# Mean nearest-neighbour distance and minimum direct gap of films with (311) faces: calculated values

The table below gives the mean nearest-neighbour distance and minimum direct gap of 6 films with (311) faces, calculated with PBEsol in the unnamed code.

```json
[
  {"crystal": "CaF2(311)", "crystal structure": "fluorite", "film": "16.3 Å", "mean nearest-neighbour distance (Å)": 2.26, "minimum direct gap (eV)": 6.0},
  {"crystal": "NaLi9O5(311)", "crystal structure": "–", "film": "14 Å, Na at the surface", "mean nearest-neighbour distance (Å)": 1.92, "minimum direct gap (eV)": 1.7},
  {"crystal": "Cu2O(311)", "crystal structure": "Pn-3m", "film": "5.1 Å", "mean nearest-neighbour distance (Å)": 1.83, "minimum direct gap (eV)": 0.7},
  {"crystal": "Li9AgO5(311)", "crystal structure": "–", "film": "14 Å, Ag at the surface", "mean nearest-neighbour distance (Å)": 1.93, "minimum direct gap (eV)": 1.2},
  {"crystal": "Li2O(311)", "crystal structure": "antifluorite", "film": "5.5 Å", "mean nearest-neighbour distance (Å)": 1.77, "minimum direct gap (eV)": 2.4},
  {"crystal": "Li9CuO5(311)", "crystal structure": "–", "film": "14 Å, Cu at the surface", "mean nearest-neighbour distance (Å)": 1.88, "minimum direct gap (eV)": 2.1}
]
```

Of the crystals in the table, CaF2(311) has the largest mean nearest-neighbour distance, at 2.26 Å, and Li2O(311) has the smallest mean nearest-neighbour distance, at 1.77 Å. In this table, the mean nearest-neighbour distance and the minimum direct gap do not appear to be related in any clear way.